# Transverse speed of sound, elastic constant C44, longitudinal speed of sound and maximum zone-centre phonon frequency without LO shift for a set of crystals that contain barium

We calculated the transverse speed of sound, elastic constant C44, longitudinal speed of sound and maximum zone-centre phonon frequency without LO shift for 11 crystals that contain barium and collected the results in the table below. The method was MACE-MPA-0, and the program was MACE.

```
crystal               transverse speed of sound (km/s)  C44 (GPa)  longitudinal speed of sound (km/s)  max. phonon at Γ, no LO shift (cm⁻¹)
BaSrZrGeO6 (F-43m)                                3.92      95.91                                 6.8                                719.37
Ba4Hf5PbO15 (P4/mmm)                              3.33      86.00                                 5.8                                740.26
Ba2Sn3PbO9 (P4/mmm)                               3.27      79.27                                 5.7                                668.25
KBaZrNbO6 (F-43m)                                 4.12      77.69                                 7.2                                791.12
Ba2CaHf3O9 (P4/mmm)                               3.43      71.54                                 6.1                                829.22
BaSrHfRuO6 (F-43m)                                3.33      70.70                                 6.1                                754.95
PaBa2SmO6 (Fm-3m)                                 2.89      48.79                                 5.3                                738.33
BaBe3O4 (P-62c)                                   3.99      47.55                                 7.1                                874.77
Ba3GeO (Pm-3m)                                    2.04      18.65                                 3.6                                160.35
Ba4BiPO (I4mm)                                    1.73      12.35                                 3.2                                268.87
BaPbO2 (R-3m)                                     1.15       3.09                                 2.8                                486.75
```

The highest transverse speed of sound in the table belonged to KBaZrNbO6, with 4.12 km/s, and the lowest to BaPbO2, with 1.15 km/s. When we sorted the crystals by transverse speed of sound, the longitudinal speed of sound mostly rose along with it: where the transverse speed of sound was higher, the longitudinal speed of sound was usually higher too.